**Crystals of space group P-42m and their elastic constant C11, lattice parameter a, maximum zone-centre phonon frequency without LO shift and Young's modulus**

Tblite was used with GFN1-xTB for all entries. The table holds elastic constant C11, lattice parameter a, maximum zone-centre phonon frequency without LO shift and Young's modulus. It covers 11 crystals of space group P-42m.

| crystal | C11 (GPa) | a (Å) | max. phonon at Γ, no LO shift (cm⁻¹) | Young's modulus (GPa) |
|---|---|---|---|---|
| GeSnC14 | 608.49 | 3.879 | 1298.50 | 566.53 |
| B4As2PN | 351.65 | 4.457 | 814.70 | 358.13 |
| B4SbAs2P | 264.09 | 4.773 | 747.91 | 271.87 |
| ScGa6InN8 | 144.84 | 4.701 | 536.09 | 114.97 |
| Sc2Ga5InN8 | 144.68 | 4.556 | 578.20 | 106.15 |
| ScIn6BN8 | 136.75 | 4.838 | 695.30 | 94.75 |
| YGa6InN8 | 134.04 | 4.706 | 543.93 | 95.02 |
| Si14GeSn | 124.29 | 5.658 | 462.24 | 108.54 |
| Al4As2PN | 103.27 | 5.342 | 403.56 | 77.06 |
| Ga4SbAsP2 | 91.96 | 5.804 | 287.22 | 77.13 |
| Al4SbAsP2 | 87.86 | 5.633 | 391.98 | 62.85 |

The top value of the maximum zone-centre phonon frequency without LO shift belongs to GeSnC14: 1298.50 cm⁻¹. The bottom value belongs to Ga4SbAsP2: 287.22 cm⁻¹. Compare the elastic constant C11 with the maximum zone-centre phonon frequency without LO shift. Crystals with a higher elastic constant C11 mostly have a higher maximum zone-centre phonon frequency without LO shift too. This is a tendency, not a rule. An exception is ScGa6InN8 compared with ScIn6BN8. Its elastic constant C11 is higher: 144.84 GPa versus 136.75 GPa. Its maximum zone-centre phonon frequency without LO shift is lower: 536.09 cm⁻¹ versus 695.30 cm⁻¹.